This table holds calculated values for 16 crystals that contain tin. It gives their density and mean nearest-neighbour distance. MACE-MPA-0 in MACE was used. The calculations do not give the mean atomic mass. The formula does.

```
crystal    structure  density (g/cm³)  mean atomic mass (u)  mean nearest-neighbour distance (Å)
SnPb3Te4        Cmmm              7.5                156.34                                 3.25
ZnSn4Te5      I4/mmm              6.3                117.82                                 3.05
LiAuSn      P6_3/mmc              9.1                107.54                                 2.83
CaCdSn6S8      P-42m              3.6                 70.08                                 2.72
Sn2SeS3         R-3m              4.6                 68.76                                 2.62
Ge11Sn          P3m1              5.2                 76.47                                 2.49
BaNa2SnO4       C2/m              4.7                 45.75                                 2.26
Sn2Pb3O7        Cmcm              8.9                 80.92                                 2.19
TiSn3O8         Pmmm              6.9                 44.33                                 2.15
Mg2ZrSnO6       I4/m              4.7                 35.45                                 2.10
TiSi2SnC2       Imm2              4.6                 41.13                                 2.04
ZrGe2SnO6        R3m              5.1                 45.12                                 2.02
TiZn2SnO6       C2/m              5.2                 39.33                                 1.96
Si4SnC5        I-4m2              4.2                 29.11                                 1.93
Sn3PO4F3          R3              4.1                 46.19                                 1.87
Si3SnO8         Pmm2              5.0                 27.58                                 1.81
```

The mean nearest-neighbour distance and the mean atomic mass tend to rise together. A larger mean nearest-neighbour distance mostly goes with a higher mean atomic mass. One exception is Mg2ZrSnO6. It has a larger mean nearest-neighbour distance than Sn3PO4F3 (2.10 Å against 1.87 Å), but a lower mean atomic mass (35.45 u against 46.19 u). Sn2SeS3 and Sn2Pb3O7 are another exception. Sn2SeS3 has the larger mean nearest-neighbour distance (2.62 Å against 2.19 Å), but its mean atomic mass is lower: 68.76 u against 80.92 u. The largest value of the mean nearest-neighbour distance is 3.25 Å, for SnPb3Te4. The smallest is 1.81 Å, for Si3SnO8.

These calculations do not show whether all of these crystals can be made. Some exist only on paper.